### Density and volume per atom across crystals of space group P-3m1

We calculated density and volume per atom for 7 crystals of space group P-3m1 with PBE, using VASP. The table gives the results. The mean atomic mass is not a calculated result but follows from the formula. Measured volumes are usually slightly smaller than those from PBE, so the densities here are likely slightly too low.

| crystal | density (g/cm³) | mean atomic mass (u) | volume per atom (Å³) |
|---|---|---|---|
| Mg2HfC2 | 5.73 | 50 | 14.56 |
| RuSi6 | 3.30 | 39 | 19.40 |
| Mg5CdSe6 | 4.59 | 59 | 21.35 |
| Pt3I2 | 12.68 | 168 | 21.97 |
| HfNbTe4 | 8.87 | 130 | 24.40 |
| Sn3S2 | 5.56 | 84 | 25.11 |
| SnPb5S6 | 6.96 | 112 | 26.78 |

Of the crystals listed, Pt3I2 has the highest density (12.68 g/cm³) and RuSi6 the lowest density (3.30 g/cm³). The mean atomic mass and the density largely follow each other: a higher mean atomic mass usually comes with a higher density. Against this tendency, Mg5CdSe6 has a higher mean atomic mass than Mg2HfC2 (59 u against 50 u) and still a lower density (4.59 g/cm³ against 5.73 g/cm³). Mg5CdSe6 is less dense than Mg2HfC2 because its volume per atom, 21.35 Å³, exceeds that of Mg2HfC2, 14.56 Å³, by enough to offset its heavier atoms.